Table of maximum zone-centre phonon frequency without LO shift, lattice parameter a and isotopically pure lattice thermal conductivity at 300 K for crystals of space group P2/m that contain nitrogen

For each of 6 crystals of space group P2/m that contain nitrogen, the maximum zone-centre phonon frequency without LO shift, lattice parameter a and isotopically pure lattice thermal conductivity at 300 K were calculated with PET-OMAD-S using UPET and are given in the table below.

| crystal | max. phonon at Γ, no LO shift (cm⁻¹) | a (Å) | lattice thermal conductivity at 300 K, single isotopes (W/(m K)) |
|---|---|---|---|
| ScAl2GaN4 | 688.4 | 5.12 | 10.1 |
| ScAl2InN4 | 668.1 | 5.24 | 13.2 |
| YScAl2N4 | 678.0 | 5.33 | 8.1 |
| ScAlIn2N4 | 620.7 | 5.46 | 4.9 |
| LuScIn2N4 | 580.9 | 5.56 | 7.0 |
| YScIn2N4 | 591.0 | 5.60 | 7.2 |

The lattice parameter a and the maximum zone-centre phonon frequency without LO shift tend to move in opposite directions. Where the lattice parameter a is larger, the maximum zone-centre phonon frequency without LO shift is mostly lower. Compare YScAl2N4 and ScAl2InN4. The lattice parameter a is 5.33 Å for YScAl2N4 and 5.24 Å for ScAl2InN4, and the maximum zone-centre phonon frequency without LO shift is 678.0 cm⁻¹ for YScAl2N4 and 668.1 cm⁻¹ for ScAl2InN4. The crystal with the larger lattice parameter a thus has the higher maximum zone-centre phonon frequency without LO shift, against the tendency.